### Point defects in crystals that contain boron compared by distance to the site's neighbours, density of states near the Fermi level and change in volume per atom

For 14 point defects in crystals that contain boron we calculated the distance to the site's neighbours, density of states near the Fermi level and change in volume per atom with PBEsol, using Quantum ESPRESSO. The results are collected in the table below.

| crystal | crystal structure | defect | mean distance to neighbours (Å) | DOS within 0.4 eV of the Fermi level (states/eV per atom) | change in volume (%) |
|---|---|---|---|---|---|
| LaB6 | Pm-3m | Ba-doped, cell of 56 atoms | 3.0579 | 0.13 | 0.94 |
| ScRh3B | Pm-3m | 25% Ti | 2.8248 | 0.46 | -0.87 |
| RuRe2B2 | P4/mbm | 25% W | 2.6414 | 0.54 | 0.84 |
| HfB2 | P6/mmm | 12.5% Pb | 2.6346 | 0.14 | 3.87 |
| GaB5As3P3 | P3m1 | Pb-doped, cell of 36 atoms | 2.5547 | 0.14 | 5.77 |
| Co2B | I4/mcm | 25% Pd | 2.5182 | 1.04 | 10.17 |
| NbB2 | P6/mmm | Hf-doped, +1.2% biaxial strain in the (0001) plane, cell of 24 atoms | 2.4492 | 0.31 | 0.66 |
| TiB2 | P6/mmm | Sc-doped, cell of 24 atoms | 2.3991 | 0.13 | 1.88 |
| TiNbB4 | P6/mmm | Cl-doped, cell of 24 atoms | 2.1553 | 0.32 | 6.78 |
| YNi2B2C | I4/mmm | 25% Cu | 2.1406 | 0.45 | 1.59 |
| LaAl2Ru2B | P4/mmm | Co-doped, cell of 24 atoms | 2.0221 | 0.43 | -1.19 |
| InBSbN | P3m1 | 25% Si, −1.2% biaxial strain in the (0001) plane | 1.9457 | 0.18 | 4.03 |
| Mn2AlB2 | Cmmm | 10% C | 1.6797 | 0.62 | 0.00 |
| B7P3N4 | R3m | 25% C | 1.6740 | 0.10 | 1.15 |

Knowing the change in volume per atom of a crystal in this set does not tell you much about its density of states near the Fermi level.